### Crystals that contain silver: minimum direct gap, effective electron mass and effective hole mass

This table gives calculated values of the minimum direct gap, effective electron mass and effective hole mass for 8 crystals that contain silver. All calculations were carried out with GLLB-SC in GPAW 26.7.0. The geometries come from an earlier relaxation with PBEsol.

| crystal | structure | minimum direct gap (eV) | electron mass (mₑ) | hole mass (mₑ) |
|---|---|---|---|---|
| GaAgTe2 | I-42d | 0.824 | 0.06 | 0.140 |
| GaAgSe2 | I-42d | 1.042 | 0.09 | 0.213 |
| ScAgSe2 | P-3m1 | 2.099 | 0.65 | 0.300 |
| KAg2PS4 | I-42m | 2.969 | 0.26 | 0.608 |
| AgHS | Pmc2_1 | 2.297 | 0.31 | 0.613 |
| CuAgO | Cmcm | 1.679 | 2.02 | 1.034 |
| AgCNO | R3m | 3.736 | 0.70 | 1.156 |
| TaAgO3 | cubic perovskite | 4.430 | 0.37 | 1.493 |

As the effective hole mass becomes larger, the effective electron mass mostly becomes larger too, with some exceptions. Compare AgHS with ScAgSe2: AgHS has the larger effective hole mass (0.613 mₑ against 0.300 mₑ) but the smaller effective electron mass (0.31 mₑ against 0.65 mₑ).

The same is true of TaAgO3 and CuAgO. With an effective hole mass of 1.493 mₑ, TaAgO3 sits above CuAgO at 1.034 mₑ, yet the effective electron mass of TaAgO3 (0.37 mₑ) is smaller than that of CuAgO (2.02 mₑ). Of the crystals in the table, 3 contain oxygen. Their mean effective electron mass is 1.03 mₑ, whereas that of the rest is 0.27 mₑ.